### Table of band gap and net spin moment per atom for crystals that contain iron

This table gives calculated band gap and net spin moment per atom for 7 crystals that contain iron. The method is PBEsol+U, and the program is VASP. Before these calculations, all structures were relaxed with a different method, r2SCAN. Unlike the other columns, the mean atomic mass comes from the chemical formula, not from the calculations.

| crystal | structure | band gap (eV) | net moment per atom (μB) | mean atomic mass (u) |
|---|---|---|---|---|
| LuFe2BiO6 | P4/mmm | 0.766 | 1.000 | 59.2 |
| BiFeO3 | R3c | 2.445 | 0.000 | 62.6 |
| FeRuBi2O6 | R-3m | 0.000 | 0.600 | 67.1 |
| Fe2O3 | R-3c | 1.007 | 2.000 | 31.9 |
| NaY2FeO6 | R-3 | 1.210 | 0.300 | 35.3 |
| RbFeF4 | P4/mmm | 3.388 | 0.000 | 36.2 |
| La2TiFeO6 | Fm-3m | 0.000 | 0.401 | 47.8 |

In general, the net spin moment per atom is smaller where the band gap is larger, though not in every case. The tendency does not hold for Fe2O3 and La2TiFeO6. The band gap of Fe2O3 is larger (1.007 eV against 0.000 eV), but its net spin moment per atom is larger (2.000 μB against 0.401 μB).